**Crystals that contain molybdenum: bulk modulus, maximum atomic spin moment, Young's modulus and mean nearest-neighbour distance**

Listed are 7 crystals that contain molybdenum with their bulk modulus, maximum atomic spin moment, Young's modulus and mean nearest-neighbour distance, as calculated with PBE in the unnamed code.

| crystal | structure | bulk modulus (GPa) | max. spin moment of an atom (μB) | Young's modulus (GPa) | mean nearest-neighbour distance (Å) |
|---|---|---|---|---|---|
| Li2CuMo2O8 | P-1 | 51 | 0.581 | 86 | 1.856 |
| Li2CuWMoO8 | P1 | 69 | 0.592 | 107 | 1.869 |
| MoO2 | P4_2/mnm | 233 | 1.145 | 249 | 2.013 |
| K2IrMoO6 | P4/mmm | 172 | 0.296 | 250 | 2.109 |
| Cs2TlMoF6 | Fm-3m | 31 | 1.693 | 27 | 2.401 |
| FeMo | CsCl type | 217 | 1.959 | 177 | 2.605 |
| In7Mo | Im-3m | 48 | 1.796 | 27 | 3.161 |

The highest bulk modulus, 233 GPa, belongs to MoO2, the lowest, 31 GPa, to Cs2TlMoF6. Crystals with a higher bulk modulus generally have a higher Young's modulus. Although the bulk modulus of MoO2 is higher than that of K2IrMoO6 (233 GPa against 172 GPa), its Young's modulus is lower (249 GPa against 250 GPa).